Values of volume per atom, density of states near the Fermi level and band gap in a set of crystals that contain silicon

For 8 crystals that contain silicon, the volume per atom, density of states near the Fermi level and band gap were calculated with SCAN+rVV10 using VASP 6.6.1, and the results are collected below.

| crystal | structure | volume per atom (Å³) | DOS within 0.2 eV of the Fermi level (states/eV per atom) | band gap (eV) |
|---|---|---|---|---|
| TiPdSi | P-62m | 14.49 | 0.5 | 0.00 |
| SiSnP2 | I-42d | 21.47 | 0.1 | 0.00 |
| TiIrSi | P-62m | 14.11 | 0.6 | 0.00 |
| TaSi2 | P6_422 | 14.23 | 0.3 | 0.00 |
| SiPbP2 | I-42d | 22.30 | 0.0 | 0.00 |
| HfSi2 | P6_422 | 15.79 | 0.3 | 0.00 |
| TaSi3Ge3C | P3m1 | 18.38 | 0.3 | 0.00 |
| VSi2 | P6_422 | 12.44 | 0.5 | 0.00 |

A larger volume per atom mostly goes with a lower density of states near the Fermi level, though not in every case. Exceptions exist. One is TiPdSi, whose volume per atom of 14.49 Å³ is larger than the 14.23 Å³ of TaSi2, while its density of states near the Fermi level of 0.5 states/eV per atom is higher than the 0.3 states/eV per atom of TaSi2. For TiIrSi and TaSi2, the volume per atom is almost the same, 14.11 Å³ and 14.23 Å³, whereas the density of states near the Fermi level is clearly different, 0.6 states/eV per atom and 0.3 states/eV per atom. The largest volume per atom in the table belongs to SiPbP2 (22.30 Å³), the smallest volume per atom to VSi2 (12.44 Å³).